### Crystals that contain rubidium compared by Poisson's ratio, bulk modulus and elastic constant C33

Each row gives the calculated Poisson's ratio, bulk modulus and elastic constant C33 of one of 15 crystals that contain rubidium (PBEsol, VASP 6.6.1). Some of these crystals exist only on paper, and calculations like these do not show which of them can be made.

```
crystal,Poisson's ratio,bulk modulus (GPa),C33 (GPa)
RbSr2AsBr2 (P-6m2),0.2709,25.1,49.82
RbTlO2 (R-3m),0.3343,80.5,133.20
RbSn2AsBr2 (P-6m2),0.3184,31.6,62.03
Rb2PtC2 (P-3m1),0.3067,40.3,326.84
RbYF4 (R-3m),0.2881,54.7,79.94
RbAu3Se2 (P-3m1),0.2999,15.8,14.59
RbNiCl3 (P6_3/mmc),0.3480,20.3,56.56
RbClO4 (P4_2/nmc),0.3533,14.7,34.85
Rb3As (P6_3/mmc),0.3197,12.1,27.58
RbBiTe2 (R-3m),0.2684,27.4,43.93
RbInSe2 (R-3m),0.2889,39.1,67.94
RbLiSe (P4/nmm),0.2486,23.8,35.49
RbScS2 (R-3m),0.2430,52.0,103.35
Rb2KTaO8 (I-42m),0.3173,32.4,41.05
RbCdSb (P4/nmm),0.2731,22.8,31.78
```

In most pairs of crystals, the one with the higher bulk modulus also has the higher elastic constant C33. Rb2KTaO8 goes against this: its bulk modulus is higher than that of RbNiCl3 (32.4 GPa against 20.3 GPa), yet its elastic constant C33 is lower (41.05 GPa against 56.56 GPa). At the extremes of bulk modulus stand RbTlO2 with 80.5 GPa and Rb3As with 12.1 GPa.